We calculated the maximum gap near the Fermi level, change in volume per atom and substitution energy of 16 mercury-doped crystals using PBEsol as implemented in VASP 6.6.1. The table below collects the values.

```
crystal,crystal structure,defect,max. gap near the Fermi level (eV),change in volume (%),substitution energy (eV)
Na3AgO,Pm-3m,"Hg-doped, cell of 35 atoms",0.3,0.434,-0.7
Ag2BiO3,Pc,"Hg-doped, cell of 24 atoms",0.7,2.296,-0.1
CdTe,zinc blende,"Hg-doped, cell of 32 atoms",0.5,0.093,0.5
Cd2SeS,P3m1,"Hg-doped, −2.4% biaxial strain in the (0001) plane, cell of 36 atoms",0.5,0.112,0.8
AlGa2As2P,I-4m2,"Hg-doped, cell of 30 atoms",1.0,1.198,1.9
GaIn3S6,R3,"Hg-doped, cell of 30 atoms",0.3,0.274,2.2
GaAlP2,P3m1,"Hg-doped, cell of 36 atoms",1.3,0.889,2.3
Sc5In2N7,Immm,"Hg-doped, cell of 28 atoms",0.7,0.886,3.1
AlInCu2O4,R-3m,"Hg-doped, cell of 32 atoms",0.4,0.770,4.0
Ga5InN6,P3m1,"Hg-doped, cell of 36 atoms",0.7,2.046,4.5
NaF,rock salt,"Hg-doped, cell of 32 atoms",3.2,4.065,4.6
NaIO2F2,Cmcm,"Hg-doped, cell of 24 atoms",2.2,5.399,4.6
KMgF3,cubic perovskite,"Hg-doped, cell of 35 atoms",4.6,0.251,4.8
MgAlInO4,R3m,"Hg-doped, cell of 28 atoms",1.3,4.498,8.2
LaAuO2,P6_3/mmc,"Hg-doped, cell of 32 atoms",1.7,-0.867,9.3
AlBiO3,R3c,"Hg-doped, cell of 40 atoms",2.1,4.676,9.4
```

For the 3 crystals that contain fluorine, the average maximum gap near the Fermi level was 3.3 eV. The remaining crystals averaged 0.9 eV. Broadly, the crystals with the larger maximum gaps near the Fermi level were also those with the higher substitution energies. Not every pair followed this tendency. Hg-doped Ag2BiO3 had the larger maximum gap near the Fermi level (0.7 eV against 0.3 eV for Hg-doped GaIn3S6), yet its substitution energy was lower: -0.1 eV against 2.2 eV. Here the defects were neutral. Atoms added or removed were exchanged with the pure elements, and the energies reflect that.